## Calculated formation energies of crystals of four elements

This table brings together 15 crystals of four elements and reports their formation energies, which we compute with r2SCAN in GPAW. The mean atomic mass does not come from the calculations but follows directly from the formula.

```
crystal,structure,mean atomic mass (u),formation energy (eV/atom)
GeSn4PbSe6,C2/m,102.37,-0.3961
ZrWSn2Se8,C2/m,95.35,-0.6337
Ni2Ir5Si2Ge2,P3m1,116.36,-0.2293
AlGa4InSb6,P3m1,95.94,-0.2248
AlInSbN,P3m1,69.39,-0.0874
ZrHfNb2O8,Cm,48.63,-3.2165
TaNbVN3,Pm,61.14,-1.2806
VW3Si7Ge,Cm,72.64,-0.2764
Pt2WSnS8,C2/m,79.10,-0.4340
ZrNb2GeO8,I-42m,39.80,-2.7015
Cu3Au3Sn5Bi,P3m1,132.01,-0.0478
ZrSi2GeO8,I-42m,29.00,-2.4693
Ti6VSiC4,P-6m2,34.52,-0.7974
HfSnPb2O6,Pmm2,80.76,-2.1720
In2CdGeAs4,I-42m,89.30,-0.2744
```

Cu3Au3Sn5Bi has the highest formation energy in the table, -0.0478 eV/atom, and ZrHfNb2O8 the lowest, -3.2165 eV/atom. A higher mean atomic mass usually goes with a higher formation energy, although the trend is not strict. GeSn4PbSe6 and AlInSbN run against this trend: GeSn4PbSe6 has the higher mean atomic mass (102.37 u against 69.39 u), yet its formation energy is lower, -0.3961 eV/atom against -0.0874 eV/atom. The 4 crystals that contain oxygen have a mean formation energy of -2.6398 eV/atom, the others one of -0.4256 eV/atom.